Listed below are 12 crystals that contain oxygen together with their band gap on the k-point mesh, maximum atomic spin moment and formation energy, as calculated with PBE+U using VASP 6.6.1. A gap below 0.1 eV counts as zero.

\begin{tabular}{lrrrr}
\hline
crystal & structure & gap on the k-point mesh (eV) & max. spin moment of an atom (μB) & formation energy (eV/atom) \\
\hline
Mn2AgBiO6 & Cmmm & 0.00 & 3.56 & -1.44 \\
Li6MnNi2O6 & C2/c & 2.35 & 4.58 & -1.78 \\
Na2Mn5O10 & P-1 & 0.00 & 3.88 & -1.96 \\
CoNiSiO4 & P2\_1/c & 2.99 & 2.75 & -2.14 \\
Ca2VSeO6 & I4/m & 1.21 & 0.97 & -2.39 \\
SrLi2CrO4 & P3\_121 & 2.18 & 1.98 & -2.48 \\
Ba2YMn4O8 & Cmmm & 0.00 & 4.39 & -2.54 \\
Sr2ScMn3O7 & Pmmm & 0.00 & 4.23 & -2.59 \\
TaV2O6 & P4\_2nm & 0.98 & 1.86 & -2.85 \\
Ba3Mn2O5F2 & I4/mmm & 0.00 & 3.98 & -2.94 \\
BaSr2VO5 & I4/mcm & 1.36 & 0.95 & -2.97 \\
La3GdBr4O4 & P4mm & 3.96 & 6.84 & -3.38 \\
\hline
\end{tabular}

Knowing the formation energy of a crystal in this table gives no clear indication of its band gap on the k-point mesh. The mean formation energy is -2.21 eV/atom among the 6 crystals that contain manganese and -2.70 eV/atom among the others. Of all entries, Mn2AgBiO6 shows the highest formation energy and La3GdBr4O4 the lowest, with values of -1.44 eV/atom and -3.38 eV/atom.